### Mean nearest-neighbour distance, minimum optical phonon frequency and maximum zone-centre phonon frequency without LO shift of crystals that contain germanium

For 18 crystals that contain germanium, we calculated the mean nearest-neighbour distance, minimum optical phonon frequency and maximum zone-centre phonon frequency without LO shift with PET-MAD-S 1.6 in UPET, and the results are collected in the table below.

| crystal | mean nearest-neighbour distance (Å) | min. optical phonon at Γ (cm⁻¹) | max. phonon at Γ, no LO shift (cm⁻¹) |
|---|---|---|---|
| Si2Ge5C3 (Cm) | 2.04 | -71.3 | 1043.12 |
| Pt4Si3Ge3 (P-6m2) | 2.50 | 16.2 | 288.94 |
| TaNb3Si3Ge (Pm) | 2.61 | 105.6 | 426.54 |
| SiGe4Pb3 (P-43m) | 2.57 | 35.4 | 329.21 |
| SiGe2 (Imm2) | 2.41 | 91.0 | 400.09 |
| Si11Ge (Cm) | 2.36 | 101.4 | 506.09 |
| Si3Ge2Sn (Imm2) | 2.43 | 75.9 | 462.07 |
| HfGe (P-3m1) | 2.61 | 75.0 | 235.82 |
| SiGe2 (C2/m) | 2.39 | 91.2 | 456.63 |
| Cu2GeTe2S (P3m1) | 2.65 | -104.4 | 207.56 |
| SiGe (Fmmm) | 2.39 | 126.7 | 492.98 |
| Ge2Bi2Se5 (Cm) | 2.65 | -94.8 | 193.77 |
| CaGa2GeTe (P6_3mc) | 2.67 | 35.2 | 240.46 |
| Ge4Pb7C3 (R3m) | 2.50 | 18.7 | 468.34 |
| Zr2Ge2PBr (P4mm) | 2.74 | 110.8 | 269.63 |
| IrSiGe (P6_3/mmc) | 2.57 | -141.7 | 282.64 |
| ZnAu2GeTe2Se2 (P1) | 2.47 | 33.8 | 255.60 |
| SiGe5 (P3m1) | 2.43 | 56.7 | 389.07 |

Of all entries, Zr2Ge2PBr has the largest mean nearest-neighbour distance (2.74 Å) and Si2Ge5C3 the smallest (2.04 Å). With few exceptions, the mean nearest-neighbour distance is smaller where the maximum zone-centre phonon frequency without LO shift is higher. Exceptions do occur. TaNb3Si3Ge has a higher maximum zone-centre phonon frequency without LO shift than ZnAu2GeTe2Se2 (426.54 cm⁻¹ against 255.60 cm⁻¹), yet its mean nearest-neighbour distance is larger (2.61 Å against 2.47 Å). Imaginary frequencies appear in the table as negative values. Their presence shows that the structure is dynamically unstable in the form considered.